### Calculation of elastic constant C12, elastic constant C11 and shear modulus for crystals of three elements

The table lists the elastic constant C12, elastic constant C11 and shear modulus of 12 crystals of three elements, as calculated with rSCAN in GPAW 26.7.0.

| crystal | structure | C12 (GPa) | C11 (GPa) | shear modulus (GPa) |
|---|---|---|---|---|
| ScAlN2 | P4/mmm | 55.1 | 506 | 185.0 |
| YAlN2 | P4/mmm | 68.2 | 388 | 144.7 |
| ScInN2 | P4/mmm | 76.4 | 397 | 126.8 |
| TiNiGe | half-Heusler | 107.3 | 271 | 94.6 |
| TiNiSn | half-Heusler | 82.7 | 248 | 77.0 |
| LiZnP | half-Heusler | 36.2 | 140 | 57.5 |
| TiPdGe | half-Heusler | 127.5 | 193 | 55.7 |
| Al4AsP3 | I-42m | 64.4 | 133 | 50.3 |
| LiZnAs | half-Heusler | 33.8 | 115 | 46.8 |
| Sr3PbO | Pm-3m | 26.3 | 85 | 36.0 |
| NaLiS | half-Heusler | 18.3 | 68 | 15.1 |
| CsLiSe | P4/nmm | 11.1 | 39 | 12.5 |

Of all entries, ScAlN2 has the highest shear modulus, at 185.0 GPa, while CsLiSe has the lowest, at 12.5 GPa. A tendency is seen for the elastic constant C11 to rise with the shear modulus: a higher shear modulus mostly goes with a higher elastic constant C11. Against the trend, a higher shear modulus is found for YAlN2 than for ScInN2 (144.7 GPa and 126.8 GPa), whereas the elastic constant C11 of YAlN2 is lower: 388 GPa, compared with 397 GPa. The mean shear modulus is 152.2 GPa for the 3 crystals that contain nitrogen and 49.5 GPa for all others.